Calculated outward shift of the neighbours and maximum shift of a host atom of germanium vacancies

In this section I turn to 10 germanium vacancies. Their outward shift of the neighbours and maximum shift of a host atom, as listed below, come from calculations with PET-OMat-S that I carried out in UPET 0.3.1.

```
crystal    crystal structure                                       defect  mean outward shift of neighbours (Å)  max. shift of a host atom (Å)
GeSb2Te4                   –          Ge vacancy, sheet, cell of 27 atoms                                 -0.21                           0.28
Ge2Sb2Te5                 Cm   Ge vacancy (site 1 of 2), cell of 35 atoms                                 -0.02                           0.37
SiGe2Sn                 P3m1   Ge vacancy (site 2 of 6), cell of 35 atoms                                 -0.51                           0.53
SiGe7Sn2                 R3m   Ge vacancy (site 6 of 7), cell of 29 atoms                                 -0.20                           0.28
SiGe15                  P3m1  Ge vacancy (site 3 of 15), cell of 47 atoms                                 -0.31                           0.46
Si9Ge5                   R3m   Ge vacancy (site 3 of 5), cell of 41 atoms                                 -0.34                           0.40
Si2GeC                   R3m   Ge vacancy (site 2 of 2), cell of 31 atoms                                 -0.48                           0.56
Si3Ge                  P-4m2                 Ge vacancy, cell of 63 atoms                                 -0.43                           0.47
Si3Ge4Sn                 R3m   Ge vacancy (site 8 of 8), cell of 47 atoms                                 -0.48                           0.51
Si5Ge                   Imm2                 Ge vacancy, cell of 29 atoms                                 -0.31                           0.54
```

By and large, maximum shift of a host atom and outward shift of the neighbours run against each other in this table. A counterexample: the Ge vacancy in Si5Ge (maximum shift of a host atom 0.54 Å, outward shift of the neighbours -0.31 Å) and the Ge vacancy in Si3Ge (maximum shift of a host atom 0.47 Å, outward shift of the neighbours -0.43 Å). The maximum shift of a host atom of the Ge vacancy in Si5Ge is larger, yet its outward shift of the neighbours is larger.